The values of band gap and formation energy shown here for 13 crystals that contain oxygen come from PBEsol calculations carried out in SIESTA 5.4.2. No calculation is needed for the mean atomic mass, which is fixed by the chemical formula.

| crystal | structure | mean atomic mass (u) | band gap (eV) | formation energy (eV/atom) |
|---|---|---|---|---|
| Li4Ti2SiPbO10 | P-4m2 | 28.82 | 1.800 | -2.380 |
| WMoO6 | Cmm2 | 46.97 | 0.783 | -2.201 |
| LaTa2AgO7 | P4/mmm | 65.52 | 1.792 | -2.655 |
| LaAl2BiO6 | P-3m1 | 49.78 | 2.136 | -2.571 |
| K3Ta3B2O12 | P-62m | 43.69 | 2.599 | -2.797 |
| ZrTi2NbGe4O16 | I222 | 34.43 | 0.000 | -2.396 |
| Ca3MgO4 | Cmmm | 26.07 | 3.842 | -3.124 |
| Ba3CaN2O | P4/mmm | 70.87 | 0.000 | -1.249 |
| VGeO4 | Cmmm | 31.26 | 0.000 | -2.075 |
| WMoO6 | P4cc | 46.97 | 0.628 | -2.101 |
| ZrHfCO | R3m | 74.43 | 0.000 | -1.957 |
| Sr3Ru2O7 | I4/mmm | 48.08 | 0.000 | -2.165 |
| LiMn2O4 | Imma | 25.83 | 0.000 | -1.889 |

Crystals with a higher formation energy mostly show a smaller band gap, with some exceptions. This does not hold for WMoO6 (P4cc) and ZrTi2NbGe4O16. The formation energy of WMoO6 (P4cc) is higher (-2.101 eV/atom against -2.396 eV/atom), but its band gap of 0.628 eV is larger than the 0.000 eV of ZrTi2NbGe4O16. Li4Ti2SiPbO10 and ZrTi2NbGe4O16 have almost the same formation energy (-2.380 eV/atom and -2.396 eV/atom), but their band gap differs clearly: 1.800 eV against 0.000 eV.

Calculations of this kind do not show whether all of these crystals can be made, and some of them exist only on paper.